Survey of electronic permittivity and mean nearest-neighbour distance in crystals of space group R-3m that contain sulfur

Each row gives the calculated electronic permittivity and mean nearest-neighbour distance for one of 7 crystals of space group R-3m that contain sulfur. The calculations used r2SCAN, run in the unnamed plane-wave code.

```
crystal  electronic relative permittivity  mean nearest-neighbour distance (Å)
RbLaS2                               4.30                                3.040
KLuS2                                4.53                                2.821
NaYS2                                4.74                                2.790
MgS2                                 5.38                                2.257
YAuS2                                5.59                                2.399
AlCuS2                               6.28                                2.202
LiBiS2                               8.68                                2.762
```

Where the electronic permittivity is higher, the mean nearest-neighbour distance is mostly smaller. An exception is LiBiS2. With a higher electronic permittivity than MgS2 (8.68 and 5.38), it has the larger mean nearest-neighbour distance (2.762 Å and 2.257 Å). No crystal in the table exceeds the mean nearest-neighbour distance of RbLaS2, which is 3.040 Å. None falls below that of AlCuS2, which is 2.202 Å.